## Calculated values of mean nearest-neighbour distance and ionisation energy for sheets that contain selenium

All values in the table below are results of calculations with r2SCAN+D3(BJ) in the unnamed plane-wave code. They give the mean nearest-neighbour distance and ionisation energy of 10 sheets that contain selenium.

```
crystal             form  mean nearest-neighbour distance (Å)  ionisation energy (eV)
Hf3SeS5         2 layers                                2.548                    6.39
Zr2HfSe6        2 layers                                2.674                    5.93
Hf3SnSe2S6      2 layers                                2.566                    6.56
HfTi2Se6    single layer                                2.575                    5.47
WSeS            4 layers                                2.443                    5.12
WMoSe2S2        3 layers                                2.443                    5.26
HfTiSe2S2       2 layers                                2.504                    5.78
GaIn2Se3        2 layers                                2.512                    5.83
MoSeS           4 layers                                2.440                    5.31
In6Se5S     single layer                                2.613                    6.31
```

The highest ionisation energy in the table belongs to Hf3SnSe2S6, with 6.56 eV, and the lowest to WSeS, with 5.12 eV. Crystals with a higher ionisation energy tend to have a larger mean nearest-neighbour distance as well.

The tendency does not hold for Hf3SnSe2S6 and Zr2HfSe6. With an ionisation energy of 6.56 eV, Hf3SnSe2S6 exceeds Zr2HfSe6 (5.93 eV), but the mean nearest-neighbour distance of Hf3SnSe2S6, 2.566 Å, is smaller than that of Zr2HfSe6, 2.674 Å. Likewise, Hf3SeS5 has a higher ionisation energy than HfTi2Se6, at 6.39 eV compared with 5.47 eV, but the mean nearest-neighbour distance of Hf3SeS5 (2.548 Å) is smaller than that of HfTi2Se6 (2.575 Å). Averaged over the 5 crystals that contain hafnium, the ionisation energy is 6.03 eV, compared with 5.57 eV for the others.